# Density of states near the Fermi level and work function of films that contain lithium

For 6 films that contain lithium, we calculated the density of states near the Fermi level and work function with r2SCAN+D3(BJ) in GPAW 26.7.0, and the results are gathered in the table below. We take the crystal structures as relaxed earlier with PBEsol.

| crystal | crystal structure | film | DOS within 0.2 eV of the Fermi level (states/eV per atom) | work function (eV) |
|---|---|---|---|---|
| Li3Ga2(10-11) | R-3m | 10.9 Å | 0.248 | 3.067 |
| Li9Al4(001) | C2/m | 10.3 Å | 0.274 | 2.829 |
| Li3Al2(10-11) | R-3m | 11.1 Å | 0.280 | 3.302 |
| LiPb(110) | CsCl type | 9.9 Å | 0.436 | 3.535 |
| Li3Cd(110) | Fm-3m | 13.9 Å | 0.441 | 3.271 |
| LiMgSn(110) | half-Heusler | 9.0 Å | 0.554 | 3.918 |

For the work function, the two extremes are LiMgSn(110), at 3.918 eV, and Li9Al4(001), at 2.829 eV. There is a general tendency for the work function to be larger in crystals whose density of states near the Fermi level is higher. An exception appears with Li9Al4(001) and Li3Ga2(10-11). The work function of Li9Al4(001) is smaller (2.829 eV, against 3.067 eV for Li3Ga2(10-11)), even though Li9Al4(001) has the higher density of states near the Fermi level (0.274 states/eV per atom, against 0.248 states/eV per atom).